This entry collects calculated values of the Young's modulus, minimum optical phonon frequency and transverse speed of sound for 11 crystals of two elements. All calculations were carried out in Quantum ESPRESSO 7.5 at the LDA level.

| crystal | structure | Young's modulus (GPa) | min. optical phonon at Γ (cm⁻¹) | transverse speed of sound (km/s) |
|---|---|---|---|---|
| HgS | wurtzite | 43.9 | 24.3 | 1.420 |
| SrCl2 | fluorite | 44.7 | 155.7 | 2.238 |
| SrF2 | fluorite | 99.0 | 236.6 | 2.872 |
| Mg2Si | antifluorite | 115.2 | 264.1 | 4.856 |
| NiSi2 | fluorite | 147.0 | 313.6 | 3.305 |
| BeH2 | rutile | 168.5 | 249.1 | 7.930 |
| WO3 | P4/nmm | 270.8 | -153.6 | 3.865 |
| NbP | I4_1md | 290.0 | 187.8 | 4.124 |
| OsP2 | Pnnm | 408.2 | 157.1 | 4.167 |
| ZrB2 | P6/mmm | 569.3 | 467.5 | 6.301 |
| NbN | I4_1md | 623.9 | 226.5 | 5.527 |

For most pairs of crystals in the table, the one with the higher transverse speed of sound also has the higher Young's modulus. Mg2Si and WO3 illustrate that the relation is not strict: Mg2Si has the higher transverse speed of sound of the two (4.856 km/s against 3.865 km/s), yet the lower Young's modulus (115.2 GPa against 270.8 GPa). Of all entries, the Young's modulus is highest for NbN and lowest for HgS, the values being 623.9 GPa and 43.9 GPa respectively. In the table below, a negative frequency denotes an imaginary mode. Its presence indicates that the structure is not stable in this form.